Recorded below are the surface energy, mean nearest-neighbour distance, band gap and electron affinity of 6 films with (10-10) faces that contain nitrogen. Every value was calculated with r2SCAN using VASP.

```
crystal           crystal structure    film  surface energy (J/m²)  mean nearest-neighbour distance (Å)  band gap (eV)  electron affinity (eV)
Al2GaB3N6(10-10)               P31m  12.8 Å                   0.92                                1.605          2.958                   2.175
BN(10-10)                  wurtzite   8.8 Å                   2.13                                1.497          4.305                   2.234
AlN(10-10)                 P6_3/mmc  14.3 Å                   2.09                                1.887          2.347                   2.393
ScGaN2(10-10)                  R-3m   5.4 Å                   1.64                                1.931          1.167                   2.469
AlGa5N6(10-10)                 P31m   4.8 Å                   2.08                                1.861          1.722                   4.012
InN(10-10)                 wurtzite   6.2 Å                   1.34                                2.072          0.775                   4.494
```

Sorting the table by mean nearest-neighbour distance shows the band gap decreasing for the most part. An exception is AlN(10-10): its mean nearest-neighbour distance is larger than that of AlGa5N6(10-10) (1.887 Å against 1.861 Å), yet its band gap is larger (2.347 eV against 1.722 eV). Of the crystals in the table, BN(10-10) has the largest band gap, at 4.305 eV, and InN(10-10) the smallest, at 0.775 eV.